## Overview of density of states near the Fermi level and work function in films with (10-10) faces that contain germanium

This table collects calculated density of states near the Fermi level and work function for 6 films with (10-10) faces that contain germanium, obtained with LDA in VASP.

| crystal | crystal structure | film | DOS within 0.2 eV of the Fermi level (states/eV per atom) | work function (eV) |
|---|---|---|---|---|
| Pd2Ge(10-10) | P-62m | 11.5 Å | 0.283 | 5.041 |
| W3Mo3Ge4P2(10-10) | – | 8 Å, P at the surface | 0.799 | 4.914 |
| Cu3Pt3Ge2Sn4(10-10) | – | 11 Å, Ge at the surface | 0.502 | 4.815 |
| W3Mo3Si2Ge4(10-10) | – | 8 Å, Si at the surface | 0.707 | 4.748 |
| WMoGe2(10-10) | – | 8 Å, Ge at the surface | 0.717 | 4.675 |
| NbMnGe(10-10) | P-62m | 5.5 Å | 0.938 | 4.423 |

The work function ranges from 4.423 eV for NbMnGe(10-10) to 5.041 eV for Pd2Ge(10-10). As a tendency, density of states near the Fermi level and work function move in opposite directions across these crystals. W3Mo3Ge4P2(10-10) has a higher density of states near the Fermi level than W3Mo3Si2Ge4(10-10) (0.799 states/eV per atom against 0.707 states/eV per atom), yet its work function is larger: 4.914 eV against 4.748 eV.